## Overview of formation energies in crystals of space group Cmme that contain tungsten

For 6 crystals of space group Cmme that contain tungsten, the formation energies were calculated with PBEsol using GPAW 26.7.0, and the results are given below. The mean atomic mass requires no calculation beyond the formula itself.

```
crystal  mean atomic mass (u)  formation energy (eV/atom)
WMoSi4                  65.36                     -0.5187
FeCoNiW                 89.33                     -0.0593
NbW                    138.37                     -0.0432
WMo                    139.90                      0.0029
AgW                    145.86                      0.3167
TaW                    182.39                     -0.0444
```

In this table, formation energy and mean atomic mass tend to rise together. The tendency does not hold for WMo and TaW. With 0.0029 eV/atom against -0.0444 eV/atom, WMo leads in formation energy, while its mean atomic mass of 139.90 u is lower than the 182.39 u of TaW.